### A table of volume per atom and bulk modulus for crystals of space group P2/m

The table below lists 8 crystals of space group P2/m with their volume per atom and bulk modulus, all of them calculated with MACE-MPA-0 in MACE 0.3.16.

```
crystal,volume per atom (Å³),bulk modulus (GPa)
Fe2CoPt,12.922,190.2
YSc2InN4,12.621,173.7
Al8CoNi4Ag,13.802,131.6
MgCoPt2O4,11.136,129.7
FeNiS4,14.019,125.3
NaLiIr2O4,10.891,110.8
Li2GaInO4,10.230,106.8
GaHgS2Cl,24.942,42.3
```

Of all the crystals here, the bulk modulus is highest for Fe2CoPt (190.2 GPa) and lowest for GaHgS2Cl (42.3 GPa). As far as this table goes, the volume per atom and the bulk modulus have no clear connection.

Some of these crystals exist only on paper, and calculations of this kind don't show whether all of them can be made.